### Overview of density and mean nearest-neighbour distance in crystals that contain phosphorus

For this table we calculated the density and mean nearest-neighbour distance of 7 crystals that contain phosphorus, using optB88-vdW as implemented in SIESTA. Mean atomic masses are taken from the formulas and are not part of the calculated output.

```
crystal,mean atomic mass (u),density (g/cm³),mean nearest-neighbour distance (Å)
Ga2PN (P-4m2),46,4.697,2.1430
Ga4P3N (P-43m),48,4.285,2.2017
In3P2N (P3m1),70,5.010,2.3975
Al7Sb3P4 (R3m),48,3.208,2.4765
GaInAsP (I-4m2),73,4.713,2.5128
AuP2I (Pmma),96,6.448,2.5211
Au2P3TeI2 (Pm),109,6.780,2.6106
```

Crystals with a higher mean atomic mass tend to have a higher density as well, though not in every case. One exception is Al7Sb3P4. Its mean atomic mass is higher than that of Ga2PN (48 u against 46 u), yet its density is lower (3.208 g/cm³ against 4.697 g/cm³).

The density of Al7Sb3P4 is lower than that of Ga2PN even though its atoms are heavier. The reason is the volume per atom, which is 25.066 Å³ for Al7Sb3P4 and 16.301 Å³ for Ga2PN. The highest density in this set belongs to Au2P3TeI2 (6.780 g/cm³). The lowest belongs to Al7Sb3P4 (3.208 g/cm³).